Table of density of states near the Fermi level and work function for films with (001) faces that contain silicon

This entry collects density of states near the Fermi level and work function for 9 films with (001) faces that contain silicon. The values come from LDA calculations carried out in VASP. These calculations start from structures that had already been relaxed with PBEsol.

| crystal | crystal structure | film | DOS within 0.2 eV of the Fermi level (states/eV per atom) | work function (eV) |
|---|---|---|---|---|
| NiSi(001) | P2_13 | 6.7 Å | 0.369 | 4.8 |
| Ni3IrSi4(001) | – | 9 Å, Ir at the surface | 0.428 | 5.1 |
| PdSi(001) | Pnma | 6.1 Å | 0.460 | 4.8 |
| TiSi2(001) | Cmcm | 5.3 Å | 0.466 | 4.7 |
| CoNiSi2(001) | P2_1 | 13.3 Å | 0.478 | 5.0 |
| AlFe4Si2(001) | – | 10 Å, Si at the surface | 0.627 | 4.6 |
| TiSiGe(001) | C2/c | 10.8 Å | 0.651 | 4.2 |
| LaMnSi2(001) | Cmcm | 10.0 Å | 0.665 | 3.9 |
| CaSi(001) | Cmcm | 5.8 Å | 1.095 | 3.7 |

On the whole, the work function tends to be smaller where the density of states near the Fermi level is higher. CoNiSi2(001) and NiSi(001) run against this trend. The density of states near the Fermi level of CoNiSi2(001) is higher (0.478 states/eV per atom versus 0.369 states/eV per atom), while its work function is larger (5.0 eV versus 4.8 eV).